### Band gap and formation energy of crystals of space group I4/m

These are calculated values, not measured ones: band gap and formation energy for 9 crystals of space group I4/m, computed with LDA using CP2K 2026.2. The mean atomic mass follows from the formula alone and was not computed.

| crystal | band gap (eV) | formation energy (eV/atom) | mean atomic mass (u) |
|---|---|---|---|
| YAl4N5 | 2.299 | -1.54 | 26.69 |
| PbTiO3 | 1.985 | -2.58 | 60.61 |
| Mg5TeS4 | 1.798 | -1.32 | 37.74 |
| Ga2Te5 | 0.740 | -0.22 | 111.06 |
| In2Te5 | 0.735 | -0.21 | 123.95 |
| YIn4N5 | 0.672 | -0.46 | 61.82 |
| B2Te5 | 0.608 | 0.24 | 94.23 |
| Sn5TeS4 | 0.000 | -0.40 | 84.94 |
| Tl2Te5 | 0.000 | -0.03 | 149.54 |

There is a tendency for the formation energy to be higher where the mean atomic mass is higher. An exception to this is In2Te5 compared with B2Te5. Its mean atomic mass is higher (123.95 u against 94.23 u), and still its formation energy (-0.21 eV/atom) is lower than that of B2Te5 (0.24 eV/atom). The series Ga2Te5 -0.22 eV/atom, In2Te5 -0.21 eV/atom, Tl2Te5 -0.03 eV/atom changes one element down a group, and the formation energy increases at every step. The extremes of the formation energy are B2Te5 at 0.24 eV/atom and PbTiO3 at -2.58 eV/atom. A close match in mean atomic mass does not mean a close formation energy. PbTiO3 and YIn4N5 have 60.61 u and 61.82 u, but -2.58 eV/atom and -0.46 eV/atom. Keep in mind that LDA usually gives band gaps smaller than the measured values.